We calculate the net spin moment per atom and formation energy of 19 crystals that contain ruthenium with PBEsol, using VASP, and collect the values in the table below.

| crystal | structure | net moment per atom (μB) | formation energy (eV/atom) |
|---|---|---|---|
| La2ScRuO6 | I4/m | 0.1 | -2.902 |
| Ca2ZrRuO6 | I4/m | 0.2 | -2.625 |
| Ca2ScRuO6 | C2/m | 0.3 | -2.578 |
| Ba4TaNbRu2O12 | I4/mmm | 0.1 | -2.557 |
| Sr4IrRuO8 | C2/m | 0.1 | -2.133 |
| TiRuO4 | Cmmm | 0.2 | -2.060 |
| SrCaRu2O6 | I-42m | 0.3 | -1.897 |
| ZrRu2Pb3O9 | Cmmm | 0.2 | -1.531 |
| SrRu2SnO6 | Imm2 | 0.2 | -1.484 |
| AlRuSb2O6 | C2/m | 0.1 | -1.421 |
| Li4NiRu3O8 | R-3m | 0.4 | -1.340 |
| Al8CoPtRh4Ru2 | I4mm | 0.0 | -0.929 |
| La4Mn3RuSi4 | Pmm2 | 0.5 | -0.583 |
| Ti3Ru5 | Im-3m | 0.2 | -0.389 |
| BaRu2Sb2S | P4/mmm | 0.2 | -0.357 |
| KMnRuAs2 | I-4m2 | 0.5 | -0.347 |
| Co2Ni2Pt3Ru | P4mm | 0.5 | -0.029 |
| ZrRuN | P4/nmm | 0.1 | -0.025 |
| Ta4CoRu | P4/mmm | 0.1 | 0.281 |

The formation energy ranges from -2.902 eV/atom for La2ScRuO6 to 0.281 eV/atom for Ta4CoRu. We find no clear connection between the net spin moment per atom and the formation energy of these crystals. The mean formation energy is -2.048 eV/atom among the 11 crystals that contain oxygen and -0.297 eV/atom among the others.